# Calculated density, volume per atom and formation energy for crystals that contain niobium

Here are 20 crystals that contain niobium with their density, volume per atom and formation energy. Every value comes from an rVV10 calculation in the unnamed code.

```
crystal,density (g/cm³),volume per atom (Å³),formation energy (eV/atom)
Nb2Si3Sn2C3 (P3m1),5.7,15.82,0.381
NbSnPbC (R3m),7.6,23.61,0.282
NbSi3Ge2C2 (P3m1),4.6,15.65,0.206
Nb2Si4C5 (R-3m),4.7,11.62,-0.023
NbW2CN2 (Pm),12.0,11.55,-0.399
NbSbS4 (P-6m2),4.3,21.82,-0.539
NbWTe2S2 (P3m1),7.1,23.28,-0.541
NbW2MoSe8 (P-6m2),7.6,21.72,-0.569
NbWMo2Se8 (Pmm2),7.0,21.67,-0.606
NbSnSe2S2 (P-3m1),5.2,23.10,-0.624
NbSnS4 (P-6m2),4.4,21.50,-0.657
NbMo2SnS8 (P-6m2),4.6,20.02,-0.760
NbSe2 (P-3m1),6.1,22.65,-0.776
Nb2WMoSe4S4 (Pm),6.1,20.77,-0.843
NbW2S6 (Cm),6.4,18.92,-0.990
Nb3SeS5 (R3),4.7,20.39,-1.083
TaNbS4 (P-3m1),5.6,19.78,-1.163
Ti2NbSe2S4 (P3m1),4.2,20.67,-1.226
NbPb2SbO6 (Pmm2),7.2,16.79,-1.799
NbBr2O (C2),4.8,23.24,-1.849
```

There is no clear pattern between formation energy and density across these crystals. Averaged over the 6 crystals that contain tungsten, the density is 7.7 g/cm³, against 5.3 g/cm³ for the rest. The highest density belongs to NbW2CN2, at 12.0 g/cm³, and the lowest density to Ti2NbSe2S4, at 4.2 g/cm³.